This data set holds 15 films that contain silicon with their work function and density of states near the Fermi level, all calculated with PBE using VASP.

```
crystal           crystal structure                     film  work function (eV)  DOS within 0.2 eV of the Fermi level (states/eV per atom)
Ca4AgAuSi2(010)                   –   8 Å, Au at the surface                 2.9                                                       0.50
ZrTiSi4(001)                      –   9 Å, Zr at the surface                 3.4                                                       0.62
ZrWSi2(010)                       –  10 Å, Zr at the surface                 3.5                                                       0.69
Ti2SiGe(100)                   C2/m                   11.1 Å                 3.7                                                       0.60
CaSi2(11-20)              CdI2 type                    7.8 Å                 3.8                                                       0.38
Li3Si2B3C13(010)                  –  12 Å, Si at the surface                 3.8                                                       0.05
ZrTiSi2(010)                 P2_1/m                    5.6 Å                 3.9                                                       0.53
Hf4AlSi3(10-10)                   –  13 Å, Al at the surface                 4.1                                                       0.49
TiSi(010)                      Pnma                    5.5 Å                 4.1                                                       0.60
Si2Ge3Pb(11-20)                P3m1                    6.2 Å                 4.4                                                       0.38
TiReSi(10-10)                 P-62m                   19.7 Å                 4.5                                                       0.49
CoCuSi2(100)                 Pmn2_1                    3.4 Å                 4.6                                                       0.54
NbW2Si6(100)                   C2/m                    4.0 Å                 4.7                                                       0.94
CoNiIrSi6(100)                 I4mm                    5.8 Å                 4.9                                                       0.40
RuSi(110)                 CsCl type                    8.3 Å                 4.9                                                       0.44
```

Across these crystals, the density of states near the Fermi level and the work function varied without any clear relation to each other. At the two ends of the range of density of states near the Fermi level stood NbW2Si6(100) with 0.94 states/eV per atom and Li3Si2B3C13(010) with 0.05 states/eV per atom.